## Results for films with (11-20) faces that contain sulfur: ionisation energy, band gap, electron affinity and mean nearest-neighbour distance

We calculated the ionisation energy, band gap, electron affinity and mean nearest-neighbour distance of 16 films with (11-20) faces that contain sulfur with r2SCAN, using VASP 6.6.1. The results are collected in the table.

```
crystal            crystal structure    film  ionisation energy (eV)  band gap (eV)  electron affinity (eV)  mean nearest-neighbour distance (Å)
Zr2HfS6(11-20)                 P-3m1   7.0 Å                     6.1            1.3                    4.73                                 2.47
CdHgSeS(11-20)                   R3m   8.6 Å                     5.9            1.4                    4.52                                 2.54
Cd2SeS(11-20)                   R-3m   3.9 Å                     5.5            1.3                    4.19                                 2.53
NaCrS2(11-20)                   R-3m   7.1 Å                     4.6            0.5                    4.05                                 2.44
Cd5Te4S(11-20)                   R3m   6.8 Å                     5.6            1.9                    3.73                                 2.71
MgCdSeS(11-20)                  P3m1  10.4 Å                     6.2            2.5                    3.69                                 2.48
Mg3HgSe2S2(11-20)               P3m1   6.2 Å                     6.1            2.5                    3.66                                 2.45
PbS(11-20)                    P6_3mc   8.2 Å                     4.8            1.4                    3.34                                 2.68
Mg3Se2S(11-20)                  P3m1   8.3 Å                     6.5            3.5                    2.99                                 2.45
ZnS(11-20)                       R3m   3.8 Å                     6.4            3.5                    2.91                                 2.24
KYS2(11-20)                     R-3m   6.1 Å                     4.5            2.2                    2.27                                 2.78
Ca3SeS2(11-20)                 P-6m2  10.0 Å                     4.6            2.5                    2.14                                 2.76
KLuS2(11-20)                    R-3m   8.0 Å                     4.9            3.0                    1.90                                 2.72
CsLuS2(11-20)                   R-3m   4.0 Å                     5.2            3.4                    1.82                                 2.82
BaS(11-20)                 NiAs type   8.7 Å                     4.3            2.6                    1.73                                 3.05
BaNa2S2(11-20)                 P-3m1   9.1 Å                     4.5            3.0                    1.53                                 2.80
```

There was a general trend in the table for the electron affinity to be smaller when the band gap was larger. Comparing Mg3Se2S(11-20) with BaS(11-20) gave an exception. Mg3Se2S(11-20) had a larger band gap, 3.5 eV against 2.6 eV, and still an electron affinity that was larger, 2.99 eV against 1.73 eV.